# Band gaps of crystals of space group I-4m2

Calculated band gaps of 9 crystals of space group I-4m2. Method PBE, program GPAW 26.7.0. Structures were relaxed beforehand with PBEsol. Mean atomic mass comes from the formula alone. PBE tends to give band gaps below the measured values.

```
crystal,mean atomic mass (u),band gap (eV)
TaCoNiSi2,70.9,0.0
GaIn2AsP2,72.7,0.5
GeSb2Te4,118.1,0.0
Cd3Te2Se,111.9,0.6
LuNbSi2O8,37.7,2.9
Hf2SiSnO8,52.6,3.6
Zr2SiPbO8,45.5,2.2
Al2InAs3,65.6,1.1
CaMnFeBi2,113.8,0.0
```

Mean band gap: 2.9 eV for the 3 crystals that contain oxygen, 0.4 eV for the rest. Mostly, a crystal with a higher mean atomic mass has a smaller band gap. Against the trend, Cd3Te2Se has a higher mean atomic mass than TaCoNiSi2, 111.9 u against 70.9 u, while its band gap of 0.6 eV is larger than the 0.0 eV of TaCoNiSi2.